Below you will find 12 crystals that contain aluminium, together with their density, minimum direct gap and mean nearest-neighbour distance. These numbers were calculated using VASP and LDA. The mean atomic mass is fixed by the formula alone, so it does not depend on the calculations.

\begin{tabular}{lrrrrr}
\hline
crystal & structure & density (g/cm³) & minimum direct gap (eV) & mean atomic mass (u) & mean nearest-neighbour distance (Å) \\
\hline
AlB2N3 & P6\_3mc & 3.457 & 4.924 & 15.1 & 1.59 \\
Al2O3 & R3m & 3.807 & 4.312 & 20.4 & 1.85 \\
GaAl3N4 & P3m1 & 4.093 & 3.525 & 25.8 & 1.89 \\
LaAl2BiO6 & P4/mmm & 7.937 & 3.320 & 49.8 & 2.02 \\
Al5InN6 & R3 & 4.205 & 3.106 & 27.8 & 1.90 \\
GaAlN2 & Pm & 4.844 & 3.102 & 31.2 & 1.89 \\
LuScAl2O6 & I-42m & 6.595 & 2.947 & 37.0 & 1.91 \\
AlS & P6\_3/mmc & 2.344 & 2.242 & 29.5 & 2.30 \\
Al2Ga3P5 & Cm & 3.496 & 1.865 & 41.8 & 2.34 \\
SrAlSiH & P3m1 & 3.335 & 1.340 & 35.9 & 2.10 \\
LuScAlN3 & Imm2 & 7.424 & 0.989 & 48.2 & 2.13 \\
Al4Ge & R-3m & 2.440 & 0.641 & 36.1 & 2.47 \\
\hline
\end{tabular}

In most cases, a crystal whose minimum direct gap is larger has a smaller mean nearest-neighbour distance. Compared with GaAlN2, LaAl2BiO6 has the larger minimum direct gap (3.320 eV against 3.102 eV), yet its mean nearest-neighbour distance of 2.02 Å is larger than the 1.89 Å of GaAlN2. With LDA, calculated volumes usually come out slightly too small, so the densities are slightly too high.